The table gives the volume per atom and formation energy calculated for 15 crystals that contain niobium. The calculations were performed with VASP 6.6.1 at the PBEsol level. The mean atomic mass is included for reference and is derived from the chemical formula rather than from the calculations.

| crystal | mean atomic mass (u) | volume per atom (Å³) | formation energy (eV/atom) |
|---|---|---|---|
| ZrNbO4 (P2_1/m) | 41.4 | 10.72 | −2.985 |
| MgNb2O6 (P2_12_12) | 34.0 | 11.25 | −2.816 |
| NbO2F (P4/mmm) | 36.0 | 15.09 | −2.797 |
| TiNb3O8 (P2/m) | 37.9 | 11.32 | −2.778 |
| K2NbVO6 (P4/mmm) | 31.8 | 11.82 | −2.406 |
| Ti5NbN6 (C2/m) | 34.7 | 9.51 | −1.835 |
| Zr4Nb2CN5 (Pm) | 52.7 | 11.48 | −1.592 |
| TiNb5N6 (R32) | 49.7 | 10.24 | −1.451 |
| TiNbN2 (P-3m1) | 42.2 | 10.13 | −1.431 |
| Ta2Nb3P5 (P-6m2) | 79.5 | 15.55 | −1.062 |
| Nb5Te2S2 (C2/m) | 87.1 | 18.53 | −0.734 |
| TaNbAs2 (Pc) | 105.9 | 17.12 | −0.677 |
| HfNb4C3 (P6_3/mmc) | 73.3 | 13.40 | −0.536 |
| NbWSi3Ge (Pm) | 72.3 | 14.27 | −0.424 |
| TaNbSb4 (P2/m) | 126.8 | 22.16 | −0.263 |

The lowest formation energy is obtained for ZrNbO4, with −2.985 eV/atom, and the highest for TaNbSb4, with −0.263 eV/atom. A higher formation energy is generally accompanied by a higher mean atomic mass, although the trend is not strict. Contrary to this tendency, K2NbVO6 has a higher formation energy than ZrNbO4 (−2.406 eV/atom against −2.985 eV/atom), while its mean atomic mass is lower (31.8 u against 41.4 u). For the 5 crystals that contain oxygen, the formation energy averages −2.756 eV/atom, against −1.000 eV/atom for all other entries.